### The lattice parameter a and lattice parameter b of crystals of space group P1 that contain sulfur from calculation

Below are the lattice parameter a and lattice parameter b of 7 crystals of space group P1 that contain sulfur, all calculated with PET-OMAD-S+D3(BJ) using UPET 0.3.1.

| crystal | a (Å) | b (Å) |
|---|---|---|
| H2SO3 | 4.8056 | 4.778 |
| ZnCu2SnSeS3 | 5.3860 | 5.383 |
| ZnCu2SnSe2S2 | 5.4510 | 5.460 |
| ZnCu2SnSe3S | 5.5242 | 5.522 |
| Si3GeSe4S4 | 5.9730 | 5.987 |
| SiGeSe2S2 | 6.0212 | 6.036 |
| SiGe3Se4S4 | 6.0725 | 6.089 |

At the top of the lattice parameter a range is SiGe3Se4S4 with 6.0725 Å, and at the bottom is H2SO3 with 4.8056 Å. Ranking the crystals by lattice parameter b reproduces their ranking by lattice parameter a exactly. The mean lattice parameter a is 6.0222 Å for the 3 crystals that contain germanium and 5.2917 Å for all other crystals in the table.